I run PBEsol calculations in Quantum ESPRESSO for 10 crystals of space group Cm that contain sulfur, and the table shows the resulting mean nearest-neighbour distance, density, formation energy and minimum direct gap.

| crystal | mean nearest-neighbour distance (Å) | density (g/cm³) | formation energy (eV/atom) | minimum direct gap (eV) |
|---|---|---|---|---|
| MgAu2SiSe3S | 2.32 | 6.4 | −0.391 | 0.4 |
| Ge5Te2Se2S | 2.66 | 5.8 | −0.180 | 0.3 |
| Li2MgSiSe3S | 2.30 | 3.1 | −1.004 | 2.5 |
| Zn3HgSe2S2 | 2.38 | 5.8 | −0.575 | 0.4 |
| Sc2AlGaS6 | 2.38 | 3.2 | −1.350 | 0.8 |
| Cd4HgS5 | 2.53 | 5.4 | −0.537 | 0.6 |
| ZnCd3Se2S2 | 2.45 | 5.2 | −0.615 | 0.8 |
| Al2Se2S | 2.33 | 3.5 | −0.873 | 1.2 |
| MgCdS2 | 2.46 | 3.5 | −1.025 | 2.0 |
| Zn2SeS | 2.35 | 4.9 | −0.731 | 1.6 |

The minimum direct gap is largest for Li2MgSiSe3S, at 2.5 eV, and smallest for Ge5Te2Se2S, at 0.3 eV. Crystals with a higher density mostly have a smaller minimum direct gap, though not without exception. Zn2SeS and Sc2AlGaS6 go against this: Zn2SeS has the higher density (4.9 g/cm³ against 3.2 g/cm³), yet its minimum direct gap is larger, 1.6 eV against 0.8 eV. Averaged over the crystals that contain magnesium, 3 in all, the minimum direct gap is 1.6 eV. For the rest it is 0.8 eV.